For 15 crystals of space group P6_3/mmc, the following table gives the formation energy, electron–phonon coupling constant and basal-plane phonon-limited resistivity at 300 K. All values were calculated with r2SCAN, using the unnamed plane-wave code.

\begin{tabular}{lrrr}
\hline
crystal & formation energy (eV/atom) & electron–phonon coupling λ & basal-plane phonon-limited resistivity at 300 K (μΩ cm) \\
\hline
Ti2In & -0.1908 & 0.75 & 134 \\
Nb2Al3Ir & -0.7068 & 0.38 & 64 \\
Nb2AlN & -0.8293 & 0.34 & 31 \\
GaMo2C & -0.1567 & 0.87 & 25 \\
Zr2AlN & -1.2114 & 0.39 & 23 \\
Hf2InN & -1.1348 & 0.37 & 22 \\
ZrAlNi2 & -0.6431 & 0.44 & 21 \\
Cu3Ir & 0.1482 & 0.27 & 18 \\
V2GaC & -0.6159 & 0.32 & 18 \\
TiTa2AlC2 & -0.8069 & 0.29 & 16 \\
VRh3 & -0.4246 & 0.31 & 13 \\
ReB2 & -0.4592 & 0.23 & 13 \\
Nb2AlC & -0.6290 & 0.34 & 12 \\
Hf2InC & -0.8468 & 0.17 & 9 \\
Ti2InC & -0.8308 & 0.14 & 9 \\
\hline
\end{tabular}

On the whole, the basal-plane phonon-limited resistivity at 300 K is higher where the electron–phonon coupling constant is larger, though the tendency is not without exceptions. An exception is Nb2AlC: its electron–phonon coupling constant is larger than that of Cu3Ir (0.34 against 0.27), yet its basal-plane phonon-limited resistivity at 300 K is lower (12 μΩ cm against 18 μΩ cm). The mean basal-plane phonon-limited resistivity at 300 K is 53 μΩ cm for the 3 crystals that contain titanium and 22 μΩ cm for the rest of the table.